### Computed density of states near the Fermi level, Debye temperature, mean nearest-neighbour distance and band gap for crystals that contain phosphorus

The table that follows gathers 12 crystals that contain phosphorus together with their density of states near the Fermi level, Debye temperature, mean nearest-neighbour distance and band gap. The values are not measured but calculated, with PBEsol as implemented in the unnamed plane-wave code.

| crystal | structure | DOS within 0.2 eV of the Fermi level (states/eV per atom) | elastic Debye temperature (K) | mean nearest-neighbour distance (Å) | band gap (eV) |
|---|---|---|---|---|---|
| TaVMoP3 | P3m1 | 0.410 | 554 | 2.42 | 0.0 |
| TaWMoP3 | P-6 | 0.321 | 499 | 2.46 | 0.0 |
| Ta2WMoP4 | Pmm2 | 0.379 | 488 | 2.47 | 0.0 |
| TaNb3P4 | R-3m | 0.713 | 447 | 2.51 | 0.0 |
| GaRh5P | P4/mmm | 0.756 | 412 | 2.45 | 0.0 |
| ThNi2P2 | P4/nmm | 0.452 | 399 | 2.44 | 0.0 |
| InB2SbP2 | P3m1 | 0.179 | 389 | 2.15 | 0.0 |
| Sr2NiCuP2 | P-6m2 | 0.386 | 377 | 2.57 | 0.0 |
| Ca3GeP | Pm-3m | 0.907 | 325 | 2.88 | 0.0 |
| GaP | WC type | 0.401 | 323 | 2.58 | 0.0 |
| Hf4BiAsP2 | P-6m2 | 0.212 | 321 | 2.62 | 0.0 |
| La5As4P | Immm | 0.118 | 289 | 3.03 | 0.0 |

Looking down the table, I see that the crystals with a larger mean nearest-neighbour distance mostly show a lower Debye temperature. A counterexample: TaWMoP3 (mean nearest-neighbour distance 2.46 Å, Debye temperature 499 K) and InB2SbP2 (mean nearest-neighbour distance 2.15 Å, Debye temperature 389 K). The mean nearest-neighbour distance of TaWMoP3 is larger, yet its Debye temperature is higher. TaVMoP3 and GaRh5P have nearly the same mean nearest-neighbour distance, 2.42 Å and 2.45 Å, but clearly different Debye temperatures: 554 K and 412 K.

Whether all of these crystals can be synthesised is not something these calculations reveal, and some of them exist only on paper.